The values in the table are computed ones: the mean nearest-neighbour distance, density and formation energy of 10 crystals of four elements, from PBEsol runs in VASP. The mean atomic mass is included for reference and is simply worked out from the formula of each crystal.

```json
[
  {"crystal": "Zr2HfTaMo2", "structure": "Imm2", "mean nearest-neighbour distance (Å)": 2.813, "mean atomic mass (u)": 122, "density (g/cm³)": 10.69, "formation energy (eV/atom)": 0.15},
  {"crystal": "InAuTeSe", "structure": "P4mm", "mean nearest-neighbour distance (Å)": 2.761, "mean atomic mass (u)": 130, "density (g/cm³)": 9.03, "formation energy (eV/atom)": -0.15},
  {"crystal": "AlIn2AsN2", "structure": "Cm", "mean nearest-neighbour distance (Å)": 2.096, "mean atomic mass (u)": 60, "density (g/cm³)": 5.71, "formation energy (eV/atom)": -0.20},
  {"crystal": "Cu2HgGeS4", "structure": "P1", "mean nearest-neighbour distance (Å)": 2.274, "mean atomic mass (u)": 66, "density (g/cm³)": 5.53, "formation energy (eV/atom)": -0.25},
  {"crystal": "ZrCoRuSi2", "structure": "I-4m2", "mean nearest-neighbour distance (Å)": 2.422, "mean atomic mass (u)": 61, "density (g/cm³)": 7.15, "formation energy (eV/atom)": -0.83},
  {"crystal": "Y3Sc2B3N8", "structure": "Pm", "mean nearest-neighbour distance (Å)": 1.789, "mean atomic mass (u)": 31, "density (g/cm³)": 3.93, "formation energy (eV/atom)": -1.05},
  {"crystal": "SrAsNO2", "structure": "P4/mmm", "mean nearest-neighbour distance (Å)": 2.069, "mean atomic mass (u)": 42, "density (g/cm³)": 6.06, "formation energy (eV/atom)": -1.24},
  {"crystal": "AlFe2BiO6", "structure": "C2/m", "mean nearest-neighbour distance (Å)": 1.827, "mean atomic mass (u)": 44, "density (g/cm³)": 6.07, "formation energy (eV/atom)": -1.33},
  {"crystal": "YSc4BN6", "structure": "P4mm", "mean nearest-neighbour distance (Å)": 1.934, "mean atomic mass (u)": 30, "density (g/cm³)": 4.43, "formation energy (eV/atom)": -1.38},
  {"crystal": "ZrTi2Pb3O9", "structure": "P4/mmm", "mean nearest-neighbour distance (Å)": 2.127, "mean atomic mass (u)": 64, "density (g/cm³)": 8.22, "formation energy (eV/atom)": -2.43}
]
```

- Most crystals with a higher mean atomic mass also show a larger mean nearest-neighbour distance, but this holds as a tendency rather than a rule.
- The tendency does not hold for InAuTeSe and Zr2HfTaMo2. The mean atomic mass of InAuTeSe is higher, 130 u compared with 122 u, but its mean nearest-neighbour distance, 2.761 Å, is smaller than that of Zr2HfTaMo2, 2.813 Å.
- Among these crystals, Y3Sc2B3N8 has the smallest mean nearest-neighbour distance, 1.789 Å, while Zr2HfTaMo2 has the largest mean nearest-neighbour distance, 2.813 Å.